Below are the minimum optical phonon frequency, lattice parameter a and maximum zone-centre phonon frequency without LO shift of 6 crystals of space group P-43m. All values were calculated with SG4 using VASP 6.6.1.

| crystal | min. optical phonon at Γ (cm⁻¹) | a (Å) | max. phonon at Γ, no LO shift (cm⁻¹) |
|---|---|---|---|
| Ga3InP4 | 76.0 | 5.54 | 357 |
| Ga3InAs4 | 53.1 | 5.76 | 252 |
| Ga3InSb4 | 38.7 | 6.21 | 209 |
| ZnHg3Te4 | 16.7 | 6.40 | 167 |
| MgHg3Te4 | 16.5 | 6.49 | 243 |
| Hg3PbTe4 | 11.1 | 6.70 | 121 |

The lattice parameter a is largest for Hg3PbTe4 and smallest for Ga3InP4, with values of 6.70 Å and 5.54 Å. Going from ordering the table by minimum optical phonon frequency to ordering it by lattice parameter a turns the sequence around completely. Averaged over the 3 crystals that contain indium, the lattice parameter a is 5.84 Å. The other crystals average 6.53 Å.